Calculated band gap and effective hole mass of crystals of 5 elements

For 7 crystals of 5 elements, the table shows the band gap and effective hole mass. These were obtained from PBEsol calculations in VASP 6.6.1. Band gaps calculated with PBEsol are usually smaller than measured ones.

| crystal | structure | band gap (eV) | hole mass (mₑ) |
|---|---|---|---|
| Zn7CdTe4Se2S2 | Pm | 0.373 | 0.189 |
| BeCu2SiSeS3 | Cm | 1.197 | 0.491 |
| Ca2Ag3AuSi2S8 | P2 | 1.096 | 2.074 |
| NaZnSiHO4 | P2_12_12_1 | 3.469 | 2.101 |
| SiGe2CN4O2 | P1 | 3.626 | 1.579 |
| Al2GaIn3As4P2 | P1 | 0.663 | 0.133 |
| Ga2Cd2BiSbS8 | C2 | 0.927 | 0.755 |

In most cases, a larger band gap goes with a larger effective hole mass. The tendency fails for BeCu2SiSeS3 and Ca2Ag3AuSi2S8. Of the two, BeCu2SiSeS3 has the larger band gap, with 1.197 eV against 1.096 eV. But the effective hole mass of BeCu2SiSeS3 is smaller: 0.491 mₑ against 2.074 mₑ.